**A table of formation energy, lattice parameter c and mean nearest-neighbour distance for crystals of space group I4_1/amd that contain carbon**

For 8 crystals of space group I4_1/amd that contain carbon, the formation energy, lattice parameter c and mean nearest-neighbour distance were calculated with PBEsol in the unnamed code, and the table gathers the results.

```
crystal  formation energy (eV/atom)   c (Å)  mean nearest-neighbour distance (Å)
TiNbC2                        −0.82  8.7582                                2.167
TiTaC2                        −0.87  8.7522                                2.173
HfTiC2                        −0.91  8.9063                                2.198
ZrTiC2                        −0.85  8.9656                                2.203
ZrTaC2                        −0.84  9.1000                                2.248
Sc2C                          −0.46  9.5655                                2.252
HfNbC2                        −0.83  9.0569                                2.257
ZrHfC2                        −0.97  9.2764                                2.309
```

- Sorting the table by mean nearest-neighbour distance reveals a broad trend: crystals with a larger mean nearest-neighbour distance mostly have a larger lattice parameter c too.
- One pair that goes against it is TiTaC2 and TiNbC2. Although TiTaC2 has the larger mean nearest-neighbour distance, 2.173 Å compared with 2.167 Å, its lattice parameter c of 8.7522 Å is smaller than the 8.7582 Å of TiNbC2.
- Splitting the table helps: the 4 entries that contain titanium average 8.8456 Å in lattice parameter c, the remaining ones 9.2497 Å.